### Survey of distance to the site's neighbours and change in volume per atom in vanadium-doped crystals that contain oxygen

For 10 vanadium-doped crystals that contain oxygen, the distance to the site's neighbours and change in volume per atom were calculated with MACE-MPA-0 in MACE 0.3.16. The results follow.

```
crystal,crystal structure,defect,mean distance to neighbours (Å),change in volume (%)
Zr2HfSiO8,Cmmm,"V-doped, cell of 48 atoms",2.01,-1.106
Na2MoO4,spinel,"V-doped, cell of 56 atoms",1.76,-1.054
Hf5N5O2,C2/m,"V-doped, cell of 36 atoms",2.15,-0.876
WO3,P4/nmm,"V-doped, cell of 32 atoms",1.87,-0.870
SrTiO3,cubic perovskite,"V-doped, cell of 40 atoms",1.95,-0.303
Ti3WO8,Cmmm,"V-doped, cell of 24 atoms",2.06,0.333
Li2MgMn3O8,R-3m,"V-doped, cell of 28 atoms",1.97,0.633
GeSnO4,Cmmm,"V-doped, cell of 24 atoms",1.98,0.644
SiGeO4,Pnc2,"V-doped, cell of 24 atoms",1.94,1.018
GeO2,Pbcn,"V-doped, cell of 24 atoms",1.95,1.117
```

The change in volume per atom and the distance to the site's neighbours show no evident connection here. The distance to the site's neighbours ranges from 1.76 Å for V-doped Na2MoO4 to 2.15 Å for V-doped Hf5N5O2.